**Computed Poisson's ratio, elastic constant C44 and formation energy across crystals that contain arsenic**

This table brings together the Poisson's ratio, elastic constant C44 and formation energy of 11 crystals that contain arsenic. The numbers come from calculations with PBE in VASP 6.6.1. Unlike the other columns, the mean atomic mass is taken straight from the formula.

| crystal | Poisson's ratio | C44 (GPa) | formation energy (eV/atom) | mean atomic mass (u) |
|---|---|---|---|---|
| Li2NbAsO6 (R3) | 0.3108 | 16.63 | -2.04 | 27.8 |
| BaZnAsF (P4/nmm) | 0.2921 | 19.93 | -1.91 | 74.2 |
| AlAs (zinc blende) | 0.2530 | 51.08 | -0.49 | 51.0 |
| Al5SbAs3P (R3m) | 0.2546 | 33.32 | -0.41 | 51.2 |
| AlInAs2 (P-4m2) | 0.2672 | 40.80 | -0.35 | 72.9 |
| AlInAs2 (P3m1) | 0.2709 | 25.38 | -0.33 | 72.9 |
| AlIn2As3 (I-4m2) | 0.2713 | 37.55 | -0.31 | 80.2 |
| Al2In4As3P3 (P3m1) | 0.2754 | 25.99 | -0.30 | 69.2 |
| Ga4SbAsP2 (R3m) | 0.2479 | 34.86 | -0.28 | 67.2 |
| In5AsP4 (R3m) | 0.2755 | 26.24 | -0.23 | 77.3 |
| In5Sb3As2 (I-4m2) | 0.2810 | 26.97 | -0.15 | 108.9 |

Sorting the table by elastic constant C44 shows that the Poisson's ratio mostly goes the other way, so a higher elastic constant C44 tends to go with a lower Poisson's ratio. Not every crystal fits, though. In5Sb3As2 has an elastic constant C44 of 26.97 GPa against 25.38 GPa for AlInAs2 (P3m1), but its Poisson's ratio, at 0.2810, is higher than the 0.2709 of AlInAs2 (P3m1).

The same happens with AlInAs2 (P-4m2) and Ga4SbAsP2. Although AlInAs2 (P-4m2) has the higher elastic constant C44 of the two (40.80 GPa versus 34.86 GPa), its Poisson's ratio is higher, with 0.2672 for AlInAs2 (P-4m2) against 0.2479 for Ga4SbAsP2. Averaged over the 6 crystals that contain aluminium, the Poisson's ratio is 0.2654. For the others it is 0.2815. The highest Poisson's ratio belongs to Li2NbAsO6 and the lowest Poisson's ratio to Ga4SbAsP2, with 0.3108 and 0.2479 respectively. Keep in mind that these calculations say nothing about whether every crystal here can be made. Some are known only on paper.